**Band gap on the k-point mesh, lattice parameter a and net spin moment per atom of crystals of space group F-43m that contain fluorine**

The table gives the band gap on the k-point mesh, lattice parameter a and net spin moment per atom calculated for 8 crystals of space group F-43m that contain fluorine. The calculations were performed with VASP 6.6.1 at the PBE+U level. A gap below 0.1 eV counts as zero. The mean atomic mass in the table is not a result of the calculations but follows directly from the chemical formula.

```
crystal	mean atomic mass (u)	gap on the k-point mesh (eV)	a (Å)	net moment per atom (μB)
Na4FeF7	23	4.25	9.41	0.42
MnCu4F7	37	0.00	9.12	0.33
Na4CrF7	23	3.92	9.39	0.25
NiCu4F7	37	0.00	8.96	0.25
Tl4NiF7	84	0.00	10.41	0.08
FeAg4F7	52	1.02	9.67	0.00
Li4FeF7	18	4.21	8.39	0.00
FeCu4F7	37	0.34	9.01	0.00
```

On the whole, crystals with a larger band gap on the k-point mesh are found to have a lower mean atomic mass. This tendency does not hold for FeAg4F7 and MnCu4F7. Although FeAg4F7 has the larger band gap on the k-point mesh of the two (1.02 eV against 0.00 eV), its mean atomic mass, 52 u, is higher than that of MnCu4F7, 37 u. When the crystals are grouped, the 3 that contain copper show a mean band gap on the k-point mesh of 0.11 eV, while the remainder show 2.68 eV.